## Calculated band gap, volume per atom and density of crystals of two elements

Calculations with r2SCAN+rVV10 in the unnamed plane-wave code gave the band gap, volume per atom and density of 14 crystals of two elements. The table shows the results.

```
crystal             band gap (eV)  volume per atom (Å³)  density (g/cm³)
MgC2 (rutile)                2.83                12.640              2.1
Sc2O3 (R-3)                  4.68                12.197              3.8
AlBr3 (C2/m)                 4.14                26.876              4.1
TiSi (Pnma)                  0.00                14.659              4.3
Te2C (Pnma)                  0.77                33.970              4.4
GaAs (wurtzite)              1.03                22.499              5.3
Sb2Se3 (Pnma)                1.10                27.786              5.7
TiSe (NiAs type)             0.00                16.964              6.2
MoSe2 (R3m)                  1.00                20.644              6.8
BiI (C2/m)                   0.89                40.242              6.9
RuO2 (rutile)                0.00                10.320              7.1
NiSb2 (Pnnm)                 0.00                20.866              8.0
W2N (P-31m)                  0.00                12.181             17.3
FePt3 (Cu3Au type)           0.00                14.546             18.3
```

In most cases, a higher density comes with a smaller band gap. An exception is MoSe2. Its density of 6.8 g/cm³ is higher than the 4.3 g/cm³ of TiSi. Its band gap of 1.00 eV is larger than the 0.00 eV of TiSi.